**Computed minimum direct gap and Debye temperature of crystals that contain rubidium**

Here are 12 crystals that contain rubidium. For each one we give the minimum direct gap and Debye temperature, calculated with PBEsol in Quantum ESPRESSO 7.5.

```
crystal           structure  minimum direct gap (eV)  elastic Debye temperature (K)
Rb2BrCl              P4/mmm                    4.331                            153
Rb2S           antifluorite                    2.465                            163
Rb2IBr               P4/mmm                    3.923                            122
RbYS2                  R-3m                    2.831                            308
Rb2MgC2O6              R-3m                    4.203                            365
RbH               rock salt                    2.695                            202
Rb3TaO8               I-42m                    3.395                            230
RbCaF3     cubic perovskite                    6.643                            364
RbI               CsCl type                    3.670                            130
Cs3RbI4               Im-3m                    3.514                            122
RbCl              rock salt                    4.908                            173
RbF               rock salt                    5.768                            227
```

The minimum direct gap and the Debye temperature do not follow each other in any clear way in this set. The mean Debye temperature is 125 K for the 3 crystals that contain iodine. It is 243 K for all the others.